**Minimum direct gaps of crystals that contain selenium**

For 10 crystals that contain selenium, the table gives the minimum direct gaps as calculated with TASK. The calculations were run in VASP 6.6.1. These values were computed on structures that had already been relaxed with HSE06. The mean atomic mass needs no calculation of this kind, since it follows from the formula of each crystal.

| crystal | minimum direct gap (eV) | mean atomic mass (u) |
|---|---|---|
| Mg6SeS5 (P-62m) | 5.302 | 32 |
| MgAl4As4Se (R3m) | 3.116 | 51 |
| ZnAl4As4Se (R3m) | 3.026 | 55 |
| Na3SbSe4 (I-43m) | 1.998 | 63 |
| MgZn3Se4 (Cm) | 3.100 | 67 |
| Al2Ag2TeSe3 (C2) | 2.644 | 79 |
| MgInAgSe3 (Cm) | 1.432 | 81 |
| YBiSeO2 (Cmcm) | 3.100 | 82 |
| CaInAgSe3 (Cm) | 1.489 | 83 |
| MgSnPbSe3 (P3m1) | 1.252 | 98 |

The smallest minimum direct gap belongs to MgSnPbSe3, at 1.252 eV. The largest belongs to Mg6SeS5, at 5.302 eV. As a rule, a higher mean atomic mass goes with a smaller minimum direct gap in this table, with some exceptions. Compare YBiSeO2 and Na3SbSe4: the mean atomic mass is higher for YBiSeO2 (82 u, against 63 u), but the minimum direct gap is larger (3.100 eV, against 1.998 eV).

Calculations of this kind don't show whether all of these crystals can be made, and some of them exist only on paper.